A look at density and mean nearest-neighbour distance across crystals of four elements

This table lists density and mean nearest-neighbour distance for 6 crystals of four elements, all calculated with PBEsol+D3(BJ) in GPAW 26.7.0.

\begin{tabular}{lrrr}
\hline
crystal & structure & density (g/cm³) & mean nearest-neighbour distance (Å) \\
\hline
Cd2HgTe2Se & I-4m2 & 6.798 & 2.6966 \\
GaInSbAs & R3m & 5.766 & 2.5273 \\
SrPbAsI & Pmm2 & 4.776 & 2.9003 \\
RbCaInP2 & P-4m2 & 3.175 & 2.8181 \\
GaBAsN & P-6m2 & 4.599 & 1.9061 \\
SrAl2GaSi & P-3m1 & 3.599 & 2.6522 \\
\hline
\end{tabular}

There's no obvious trend connecting mean nearest-neighbour distance with density in these data. The range of mean nearest-neighbour distance runs from 1.9061 Å for GaBAsN up to 2.9003 Å for SrPbAsI.